**Calculated volume per atom and band gap for a set of crystals that contain selenium**

Below are 8 crystals that contain selenium with their volume per atom and band gap. The values were calculated with PBE+D3(BJ), using GPAW 26.7.0. Measured band gaps are usually larger than those calculated with PBE+D3(BJ).

```
crystal      structure  volume per atom (Å³)  band gap (eV)
In6Te4Se3S2         Cm                  29.0          0.177
In4SeS3          P-6m2                  26.9          0.661
W2Mo2Te3Se5       P3m1                  21.3          0.271
Nb4Te2Se3S3       P3m1                  21.2          0.000
AuSe         rock salt                  20.1          0.000
TiMoSeS3          P3m1                  18.3          0.000
VMoSe2S2         P-6m2                  18.0          0.000
WMo3Se2S6         Pmm2                  17.9          0.771
```

In this table the band gap and the volume per atom show no clear relation.